### Calculated density and volume per atom across crystals that contain oxygen

Using PET-OMat-S+D3(BJ) in UPET, we calculated the density and volume per atom of 10 crystals that contain oxygen, and the results are listed below. The column for mean atomic mass is taken from the formula of each crystal, not from the calculations.

| crystal | mean atomic mass (u) | density (g/cm³) | volume per atom (Å³) |
|---|---|---|---|
| MgCdSn2O6 (Cm) | 47.0 | 5.96 | 13.1 |
| GaInO3 (R3c) | 46.5 | 6.84 | 11.3 |
| CO2 (Pnma) | 14.7 | 1.58 | 15.4 |
| NdIO (P4/nmm) | 95.7 | 6.37 | 25.0 |
| CaZrAl2O6 (P4/mmm) | 28.1 | 4.77 | 9.8 |
| Li8PbO6 (R-3) | 23.9 | 4.39 | 9.0 |
| GeSnO4 (Pmn2_1) | 42.6 | 6.44 | 11.0 |
| Li2TaVO6 (R3) | 34.2 | 5.69 | 10.0 |
| Li3Al2GaO6 (C2/m) | 20.0 | 4.02 | 8.3 |
| Ag2O3 (Fdd2) | 52.7 | 6.99 | 12.5 |

At the top end of the density range sits Ag2O3 with 6.99 g/cm³, and at the bottom end sits CO2 with 1.58 g/cm³. There is a general tendency for the mean atomic mass to be higher in crystals whose density is higher. Counterexample: GaInO3, density 6.84 g/cm³, mean atomic mass 46.5 u, against NdIO, density 6.37 g/cm³, mean atomic mass 95.7 u. The density is higher for GaInO3, the mean atomic mass lower. NdIO has the heavier atoms, yet it is less dense than GaInO3. Its atoms take up more room, 25.0 Å³ per atom compared with 11.3 Å³, and that fully accounts for the result, because density is mean atomic mass over volume per atom. The density of NdIO is 6.37 g/cm³, almost the same as the 6.44 g/cm³ of GeSnO4. Their mean atomic mass values are clearly apart, though, at 95.7 u and 42.6 u.